Listed are 7 crystals of space group Pmm2 with their volume per atom, lattice parameter b, lattice parameter c and density of states near the Fermi level, as calculated with PBEsol in the unnamed code.

| crystal | volume per atom (Å³) | b (Å) | c (Å) | DOS within 0.2 eV of the Fermi level (states/eV per atom) |
|---|---|---|---|---|
| BaPbNCl | 26.302 | 5.6264 | 4.93 | 0.27 |
| TiTaMo2Si4 | 14.789 | 7.7350 | 5.14 | 0.42 |
| Ti3TaSi4 | 14.816 | 8.3333 | 4.96 | 0.46 |
| Ti3NbSi4 | 14.845 | 8.3533 | 4.95 | 0.49 |
| Ti3WSi4 | 14.489 | 8.1321 | 4.83 | 0.50 |
| TiTaV2Si4 | 13.981 | 7.9897 | 4.81 | 0.51 |
| Ti3MoSi4 | 14.485 | 8.1219 | 4.80 | 0.51 |

In most cases, the volume per atom decreases as the density of states near the Fermi level increases. An exception: the density of states near the Fermi level of Ti3NbSi4 is higher than that of TiTaMo2Si4 (0.49 states/eV per atom against 0.42 states/eV per atom), whereas its volume per atom is larger (14.845 Å³ against 14.789 Å³).